## Formation energy and minimum direct gap of crystals of three elements

For 13 crystals of three elements I calculated formation energy and minimum direct gap with PBEsol. The runs were done in GPAW, and the results are in the table. Mean atomic mass comes from the formula alone, not from the calculations.

```
crystal           mean atomic mass (u)  formation energy (eV/atom)  minimum direct gap (eV)
Si3Ge4Sn (P-4m2)                 61.69                       0.055                    0.243
NaTlSe2 (R-3m)                   96.33                      −0.518                    0.269
InAlSb2 (F-43m)                  96.33                      −0.092                    0.484
TaSbO4 (Cmmm)                    61.12                      −2.067                    0.803
OsAsP (Pmn2_1)                   98.71                      −0.416                    1.042
K2Bi4S7 (C2/c)                   87.58                      −0.600                    1.318
NbCu3Te4 (P-43m)                 99.24                      −0.260                    1.372
BiSI (Pnma)                     122.65                      −0.549                    1.685
MgTiO3 (I4/mcm)                  24.03                      −2.783                    2.309
K2AgI3 (P-3m1)                   94.46                      −1.159                    2.431
MgSeO4 (Cmcm)                    27.88                      −1.464                    3.180
Sc2Ti2O7 (C2/m)                  27.06                      −3.339                    3.809
Na3YCl6 (R-3)                    37.06                      −2.065                    5.373
```

The highest formation energy in the table belongs to Si3Ge4Sn (0.055 eV/atom), the lowest to Sc2Ti2O7 (−3.339 eV/atom). Sorting by mean atomic mass roughly sorts by formation energy as well, with a higher mean atomic mass usually meaning a higher formation energy.

Compare BiSI with Si3Ge4Sn: mean atomic mass 122.65 u against 61.69 u, so BiSI has the higher mean atomic mass. Its formation energy, −0.549 eV/atom, is still lower than the 0.055 eV/atom of Si3Ge4Sn. Si3Ge4Sn and TaSbO4 have nearly the same mean atomic mass (61.69 u and 61.12 u) but clearly different formation energy (0.055 eV/atom and −2.067 eV/atom). Splitting the table, the 4 crystals that contain oxygen average −2.413 eV/atom in formation energy, against −0.623 eV/atom for all others.